This report covers 9 crystals of space group C2/m. Their longitudinal speed of sound and volume per atom were obtained from SevenNet-0 calculations carried out in SevenNet 0.13.0 and are given in the following table.

```
crystal     longitudinal speed of sound (km/s)  volume per atom (Å³)
CaCu2Sn2                                  3.53                 21.64
Bi4AsIO4                                  2.90                 20.57
GaWS4                                     4.42                 20.24
TaW6                                      4.24                 16.44
SrCa4O5                                   7.03                 14.84
La2YAlO6                                  5.84                 13.41
NiCu2Pt                                   4.60                 12.72
Hf6SiSnO16                                6.25                 12.11
ZrHfGe2O8                                 5.78                 11.69
```

Crystals with a larger volume per atom tend to have a lower longitudinal speed of sound, although the relation is not strict. SrCa4O5 and ZrHfGe2O8 form an exception: the larger volume per atom belongs to SrCa4O5 (14.84 Å³, compared with 11.69 Å³), whereas its longitudinal speed of sound (7.03 km/s) is higher than that of ZrHfGe2O8 (5.78 km/s). At the upper end of the range, CaCu2Sn2 reaches a volume per atom of 21.64 Å³. At the lower end stands ZrHfGe2O8, with 11.69 Å³.

It remains outside the scope of such calculations to show whether all these crystals can be made, and some are known only on paper.